Computed maximum zone-centre phonon frequency without LO shift, density and minimum optical phonon frequency of crystals of space group Pm-3m

The table lists 9 crystals of space group Pm-3m with their maximum zone-centre phonon frequency without LO shift, density and minimum optical phonon frequency. All values were calculated with PET-OMat-S in UPET.

| crystal | max. phonon at Γ, no LO shift (cm⁻¹) | density (g/cm³) | min. optical phonon at Γ (cm⁻¹) |
|---|---|---|---|
| Ga4N | 204.3 | 5.8 | -140.29 |
| Ca3BiN | 286.4 | 4.8 | 98.58 |
| Ca3GeAs | 301.9 | 2.7 | -39.84 |
| Ca3SbN | 309.9 | 3.7 | 104.24 |
| ZnCd3N | 335.0 | 6.9 | -43.72 |
| TiTa3P4 | 342.2 | 9.3 | -125.56 |
| Mg3InC | 485.7 | 3.6 | 130.81 |
| Sc4CN3 | 511.0 | 4.1 | 235.25 |
| V4CN3 | 608.6 | 6.1 | -181.00 |

- Among these crystals, the density of TiTa3P4 is highest, namely 9.3 g/cm³. That of Ca3GeAs is lowest, namely 2.7 g/cm³.
- An inverse trend is visible. Crystals with a higher density mostly show a lower minimum optical phonon frequency.
- Compare Sc4CN3 and Ca3GeAs. The density of Sc4CN3 is higher, at 4.1 g/cm³ against 2.7 g/cm³. Yet its minimum optical phonon frequency is higher: 235.25 cm⁻¹ against -39.84 cm⁻¹.
- The same holds for ZnCd3N and Ga4N. The density of ZnCd3N is 6.9 g/cm³, and that of Ga4N is 5.8 g/cm³. Thus ZnCd3N has the higher density. Its minimum optical phonon frequency of -43.72 cm⁻¹ is nevertheless higher than the -140.29 cm⁻¹ of Ga4N.

Negative values in this phonon table should be read as imaginary frequencies. Where such a frequency appears, the structure is not stable in the form given.